## Exercise: comparing density of states near the Fermi level, substitution energy and distance to the site's neighbours across point defects in crystals that contain lithium

The table below lists the density of states near the Fermi level, substitution energy and distance to the site's neighbours of 9 point defects in crystals that contain lithium, all calculated with LDA in VASP.

| crystal | crystal structure | defect | DOS within 0.4 eV of the Fermi level (states/eV per atom) | substitution energy (eV) | mean distance to neighbours (Å) |
|---|---|---|---|---|---|
| LiAg7 | Fm-3m | Mg-doped, cell of 32 atoms | 0.287 | -0.86 | 2.8138 |
| LiAlPI | R3m | Mg-doped, cell of 28 atoms | 0.192 | -0.61 | 2.4843 |
| LiInTeO | Pmm2 | Ga-doped, cell of 32 atoms | 0.211 | -0.52 | 1.8745 |
| Li | hcp | Mg-doped, cell of 48 atoms | 0.464 | -0.15 | 3.0030 |
| Li4HgRh2Si | R3m | Ge-doped, cell of 32 atoms | 0.384 | 0.24 | 2.5216 |
| LiCd | Fd-3m | Ga-doped, cell of 32 atoms | 0.304 | 0.36 | 2.7888 |
| LiInO | Cmmm | Pb-doped, −0.8% biaxial strain in the (110) plane, cell of 24 atoms | 0.146 | 0.39 | 2.2889 |
| LiZrSiP | P4/nmm | Cd-doped, cell of 32 atoms | 0.226 | 1.49 | 2.5630 |
| LiHg3 | P6_3/mmc | Ni-doped, cell of 24 atoms | 0.311 | 2.03 | 2.9621 |

The largest distance to the site's neighbours in the table is that of Mg-doped Li, at 3.0030 Å. At the other end stands Ga-doped LiInTeO, with 1.8745 Å. As a rule, the distance to the site's neighbours and the density of states near the Fermi level rise together here, although the rule need not hold for every pair. A case that runs against it is Mg-doped LiAg7, whose distance to the site's neighbours of 2.8138 Å exceeds the 2.5216 Å of Ge-doped Li4HgRh2Si, while its density of states near the Fermi level of 0.287 states/eV per atom is lower than the value for Ge-doped Li4HgRh2Si, 0.384 states/eV per atom. The defect energies assume that atoms are exchanged with the pure elements, and the defects carry no charge.